## Calculated formation energy, elastic constant C11 and shear modulus for crystals that contain sulfur

For 11 crystals that contain sulfur, formation energy, elastic constant C11 and shear modulus were calculated with r2SCAN using the unnamed code and are tabulated below.

| crystal | structure | formation energy (eV/atom) | C11 (GPa) | shear modulus (GPa) |
|---|---|---|---|---|
| Cd2SeS | P4/mmm | -0.69 | 123 | 36.2 |
| ZnS | P6_3mc | -1.00 | 129 | 35.6 |
| CaSn3S4 | Pm-3m | -0.93 | 141 | 32.6 |
| CaSn3Se3S | Pm-3m | -0.89 | 132 | 30.3 |
| SrCu2S2 | I4/mmm | -1.08 | 152 | 28.4 |
| Sn4Se3S5 | R3m | -0.48 | 85 | 27.2 |
| Zn5HgTe5S | P3m1 | -0.51 | 78 | 21.8 |
| GaInAg2S4 | I-4 | -0.62 | 80 | 17.3 |
| LaSc2S4Br | P4/mmm | -2.16 | 93 | 16.8 |
| MgCd3Se2S2 | P3m1 | -0.99 | 78 | 16.6 |
| Cd2HgSe2S | I-4m2 | -0.60 | 80 | 15.2 |

Elastic constant C11 and shear modulus tend to rise together. Compared with Cd2SeS, SrCu2S2 has the higher elastic constant C11 (152 GPa against 123 GPa), yet its shear modulus of 28.4 GPa is lower than the 36.2 GPa of Cd2SeS.